The table below lists the volume per atom, formation energy and density of 14 crystals of space group P6_3/mmc, calculated with revTPSS in VASP 6.6.1.

| crystal | volume per atom (Å³) | formation energy (eV/atom) | density (g/cm³) |
|---|---|---|---|
| Mo2AlC | 13.126 | -0.2188 | 7.3 |
| Zr2AlC | 17.198 | -0.7641 | 5.3 |
| Ni2Si | 10.562 | -0.6015 | 7.6 |
| Cr2AlC | 10.839 | -0.1934 | 5.5 |
| Ti2Sn | 17.732 | -0.4504 | 6.7 |
| Ta2GaC | 14.008 | -0.6258 | 13.1 |
| Mg2Sn | 22.663 | -0.1739 | 4.1 |
| Ga2Sn | 20.756 | -0.0209 | 6.9 |
| Cr3Pt | 12.297 | 0.0455 | 11.9 |
| V2AlC | 11.760 | -0.5842 | 5.0 |
| GaMo2C | 13.061 | -0.2130 | 8.7 |
| TiMn2 | 12.167 | -0.2747 | 7.2 |
| TaMn2 | 12.671 | -0.2297 | 12.7 |
| InNi2 | 13.412 | -0.0406 | 9.6 |

Comparing the columns for volume per atom and density reveals no consistent trend. For reference, density equals mean atomic mass over volume per atom. When mass is expressed in u and volume in Å³, the factor 1.6605 converts the quotient to g/cm³. The 3 crystals that contain tin have a mean volume per atom of 20.384 Å³, compared with 12.827 Å³ for the remaining ones. Although the volume per atom of Cr3Pt (12.297 Å³) is close to that of TiMn2 (12.167 Å³), the two differ clearly in density, with 11.9 g/cm³ against 7.2 g/cm³.